**Maximum atomic spin moment and mean nearest-neighbour distance of crystals that contain iron**

For 10 crystals that contain iron, maximum atomic spin moment and mean nearest-neighbour distance were calculated with r2SCAN, using VASP. The table gives the results.

<table>
<tr><th>crystal</th><th>max. spin moment of an atom (μB)</th><th>mean nearest-neighbour distance (Å)</th></tr>
<tr><td>TaFeO4 (P2/c)</td><td>4.15</td><td>1.94</td></tr>
<tr><td>VFeO4 (Cmcm)</td><td>4.13</td><td>1.75</td></tr>
<tr><td>ScFeAu2O4 (C2/m)</td><td>4.05</td><td>2.05</td></tr>
<tr><td>CaYFe2O5 (P4/mmm)</td><td>3.75</td><td>2.08</td></tr>
<tr><td>MgFeO2 (P4/mmm)</td><td>3.66</td><td>2.11</td></tr>
<tr><td>FeS (rock salt)</td><td>3.62</td><td>2.50</td></tr>
<tr><td>MnFeBi2O6 (R-3)</td><td>3.60</td><td>2.04</td></tr>
<tr><td>Fe2Co2Pd (R3m)</td><td>3.05</td><td>2.51</td></tr>
<tr><td>Fe3RhN (Pm-3m)</td><td>2.92</td><td>2.08</td></tr>
<tr><td>MnAlFe2 (Heusler)</td><td>2.74</td><td>2.53</td></tr>
</table>

Of all entries, TaFeO4 shows the largest maximum atomic spin moment (4.15 μB) and MnAlFe2 the smallest (2.74 μB). Maximum atomic spin moment and mean nearest-neighbour distance tend to move in opposite directions. A larger maximum atomic spin moment usually comes with a smaller mean nearest-neighbour distance. Against the trend, CaYFe2O5 has a larger maximum atomic spin moment than MnFeBi2O6, 3.75 μB against 3.60 μB, and a mean nearest-neighbour distance that is larger, 2.08 Å against 2.04 Å. The same break shows for FeS against Fe3RhN. With the larger maximum atomic spin moment, 3.62 μB against 2.92 μB, FeS still has a mean nearest-neighbour distance that is larger, 2.50 Å against 2.08 Å.